### Films that contain cobalt compared by density of states near the Fermi level, maximum atomic spin moment and work function

Here we compare 7 films that contain cobalt by their density of states near the Fermi level, maximum atomic spin moment and work function. All values come from calculations with PBEsol in the unnamed code.

| crystal | crystal structure | film | DOS within 0.2 eV of the Fermi level (states/eV per atom) | max. spin moment of an atom (μB) | work function (eV) |
|---|---|---|---|---|---|
| ThCo2Si2(100) | I4/mmm | 8.0 Å | 0.6 | 0.00 | 4.1 |
| MnCo2Si(110) | – | 8 Å, Co at the surface | 0.7 | 3.25 | 4.9 |
| Al2Co3Cu3(10-10) | R-3m | 5.8 Å | 0.9 | 1.48 | 4.5 |
| La2Co3(110) | Cmce | 8.5 Å | 1.0 | 1.11 | 3.1 |
| FeCo2(001) | Cmcm | 10.2 Å | 1.1 | 2.67 | 5.1 |
| AlCo3Cu5(100) | – | 8 Å, Co at the surface | 1.1 | 1.74 | 4.6 |
| Al5CoRu4(110) | P4/mmm | 4.2 Å | 1.4 | 1.13 | 4.8 |

The smallest maximum atomic spin moment belongs to ThCo2Si2(100) (0.00 μB), the largest maximum atomic spin moment to MnCo2Si(110) (3.25 μB). When we move to crystals whose maximum atomic spin moment is larger, the work function mostly becomes larger too. MnCo2Si(110) runs against this tendency: its maximum atomic spin moment is larger than that of FeCo2(001) (3.25 μB against 2.67 μB), yet its work function is smaller (4.9 eV against 5.1 eV).